This table reports calculated band gap, shear modulus and Poisson's ratio for 6 crystals that contain chlorine. The calculations used r2SCAN in VASP.

```
crystal    structure  band gap (eV)  shear modulus (GPa)  Poisson's ratio
BaSrCl4       P4/mmm          5.687                 13.9           0.3247
LuBi2ClO4     P4/mmm          1.769                 44.3           0.2702
Mg4AsCl5       P-62m          3.191                 11.3           0.3610
TlCl       rock salt          2.717                  6.8           0.3627
CsCl       rock salt          5.470                  6.2           0.3154
CaCl2           Pbcn          6.219                 11.7           0.3362
```

No clear relation between band gap and shear modulus is apparent in this table. Among the entries, the largest band gap belongs to CaCl2, at 6.219 eV, and the smallest to LuBi2ClO4, at 1.769 eV.